Table of volumes per atom for crystals that contain lutetium

This exercise uses 10 crystals that contain lutetium. Their volumes per atom come from calculations with PBE+U in VASP. The mean atomic mass was worked out from the formula. It is not a result of the calculations.

```
crystal               mean atomic mass (u)  volume per atom (Å³)
LuVTeO6 (P-31c)                         50                 12.58
CaLuMn2O6 (Pmc2_1)                      42                 11.01
Gd2Lu3Si3 (P6_3/mcm)                   115                 24.04
LuCr3Fe4O12 (C2/m)                      37                 10.61
NaLuO2 (R-3m)                           57                 13.55
LuCoGe2O7 (Cmme)                        45                 11.07
GdLu4Ni19B6 (P6/mmm)                    68                 11.91
KLuCo2F8 (I422)                         40                 14.18
Lu3YFe4O12 (Pm)                         51                 11.22
Eu4LuHg24 (I-43m)                      193                 26.96
```

Eu4LuHg24 has the largest volume per atom in the table, 26.96 Å³. The smallest volume per atom belongs to LuCr3Fe4O12, with 10.61 Å³. There is a trend. A higher mean atomic mass tends to go with a larger volume per atom. Not every pair follows the trend. Take Lu3YFe4O12 and KLuCo2F8, with a mean atomic mass of 51 u and 40 u. The volume per atom values are 11.22 Å³ and 14.18 Å³. So the volume per atom of Lu3YFe4O12 is smaller, against the trend. The mean volume per atom is 11.67 Å³ for the 6 crystals that contain oxygen. For the others it is 19.27 Å³.